# Calculated formation energy, basal-plane product of resistivity and mean free path, density and lattice parameter c of crystals of space group P3m1

Using PBE as implemented in GPAW, the formation energy, basal-plane product of resistivity and mean free path, density and lattice parameter c were calculated for 8 crystals of space group P3m1. The results are shown below.

```
crystal  formation energy (eV/atom)  basal-plane product of resistivity and mean free path (×10⁻¹⁶ Ω m²)  density (g/cm³)  c (Å)
AlCoPt                      -0.3048                                                                  7.5             11.4   6.11
AlNiPt                      -0.4261                                                                  7.1             11.3   6.04
TiWC                        -0.4978                                                                 51.7             10.7   4.83
TiMoC                       -0.4938                                                                 21.2              6.8   4.82
TaWN                        -0.3218                                                                  7.2             16.2   4.80
TiCrC                       -0.3851                                                                 11.8              5.5   4.59
VMoC                        -0.3461                                                                 10.7              7.5   4.58
CrMoC                       -0.0789                                                                  8.5              7.9   4.46
```

On the whole, the density decreases as the basal-plane product of resistivity and mean free path increases. Not every pair follows this. Although TiWC has a larger basal-plane product of resistivity and mean free path than TiCrC (51.7 ×10⁻¹⁶ Ω m² against 11.8 ×10⁻¹⁶ Ω m²), its density is higher (10.7 g/cm³ against 5.5 g/cm³).

The 3 crystals that contain titanium have a mean basal-plane product of resistivity and mean free path of 28.2 ×10⁻¹⁶ Ω m². The others have a mean of 8.2 ×10⁻¹⁶ Ω m². Compare AlNiPt with TaWN. Their basal-plane products of resistivity and mean free path are almost equal, 7.1 ×10⁻¹⁶ Ω m² and 7.2 ×10⁻¹⁶ Ω m², while their densities differ clearly: 11.3 g/cm³ against 16.2 g/cm³. Of the crystals in the table, TiWC has the largest basal-plane product of resistivity and mean free path, 51.7 ×10⁻¹⁶ Ω m², and AlNiPt the smallest, 7.1 ×10⁻¹⁶ Ω m².

Volumes calculated with PBE are generally slightly larger than measured, and the densities are correspondingly slightly low.